This table lists the band gap and mean nearest-neighbour distance of 8 crystals of space group Pm that contain selenium. The values were calculated with PBEsol in GPAW 26.7.0. The mean atomic mass depends only on the chemical formula. It is therefore not a calculated property.

```
crystal,mean atomic mass (u),band gap (eV),mean nearest-neighbour distance (Å)
Na2Sb2TeSe3,81.75,0.6,2.90
GeSnSe2,87.32,0.0,2.70
Ta2Te2Se,139.21,0.0,2.67
TaNb3Se6,93.35,0.0,2.56
PtSnTeSeS2,97.41,0.0,2.50
Zn3CdSe4,78.05,0.9,2.46
Al2In2SeS3,57.34,1.3,2.44
Pb2TeSeO6,71.70,2.5,1.93
```

The band gap and the mean atomic mass seem to move in opposite directions. There may be exceptions to this. One exception can be seen when Pb2TeSeO6 is compared with Al2In2SeS3. Pb2TeSeO6 has the larger band gap, 2.5 eV against 1.3 eV. But its mean atomic mass is higher, 71.70 u against 57.34 u.